Calculated minimum direct gaps for crystals of space group C222

Calculated values of minimum direct gaps for 11 crystals of space group C222 follow. Method: PBEsol, program: GPAW 26.7.0. The calculations used structures previously relaxed with r2SCAN. Mean atomic mass comes from the formula, not from the calculations.

```
crystal,mean atomic mass (u),minimum direct gap (eV)
ZrHfTi2O8,41.1,2.2
Al4Cu2AsPSe4,54.7,0.7
Si2GeO6,25.0,4.8
ZnCd3HgTe4Se,119.3,0.2
ZnBe2Cl6,32.9,4.6
ZnBe2F6,21.9,6.0
Sc4Cu2AsPSe4,60.7,0.5
Ge2SnO6,40.0,2.6
ZnBe2Br6,62.5,3.4
GePb2O6,64.8,0.8
Zn3Te2Se,88.4,0.4
```

Where the minimum direct gap is larger, the mean atomic mass is usually lower. ZnBe2Br6 and ZrHfTi2O8 go against this: ZnBe2Br6 has the larger minimum direct gap (3.4 eV against 2.2 eV), yet its mean atomic mass is higher, 62.5 u against 41.1 u. GePb2O6 is another exception. Its minimum direct gap is larger than that of Sc4Cu2AsPSe4 (0.8 eV against 0.5 eV), yet its mean atomic mass is higher than that of Sc4Cu2AsPSe4 (64.8 u against 60.7 u). The minimum direct gap is largest for ZnBe2F6 at 6.0 eV and smallest for ZnCd3HgTe4Se at 0.2 eV. Mean minimum direct gap: 4.7 eV for the 3 entries that contain beryllium, 1.5 eV for the rest.